**Reading a table of crystals that contain tin: Young's modulus and volume per atom**

We begin with a table of 13 crystals that contain tin, giving the Young's modulus and volume per atom of each as calculated with PET-OMat-S in the program UPET.

```
crystal      structure  Young's modulus (GPa)  volume per atom (Å³)
WSn3O8            Immm                    209                  12.6
Co5AuSn2          Amm2                    116                  14.0
Co3PtSi2Sn2         Pm                    141                  15.4
ZnPt6Sn         P4/mmm                    145                  15.9
Si6GeSn2C3          P1                    112                  17.7
Ni3AuSn4          Pmma                     88                  18.9
Cu5AuSn6          C2/m                     73                  20.2
GeSn2C             R3m                     77                  22.8
Mg6SiGeSn         Imm2                     78                  23.2
Si8GeSn3            P1                    107                  24.0
Si5GeSn2           R3m                    100                  24.4
Ge3Sn               Cm                     81                  27.0
Sn5Te4Se          C2/m                     51                  31.8
```

The highest Young's modulus in the table belongs to WSn3O8, at 209 GPa, and the lowest to Sn5Te4Se, at 51 GPa. As a general tendency, where the Young's modulus is higher, the volume per atom is smaller. This does not hold for every pair. Although the Young's modulus of Si5GeSn2 (100 GPa) is higher than that of Cu5AuSn6 (73 GPa), the volume per atom of Si5GeSn2 is larger: 24.4 Å³ against 20.2 Å³.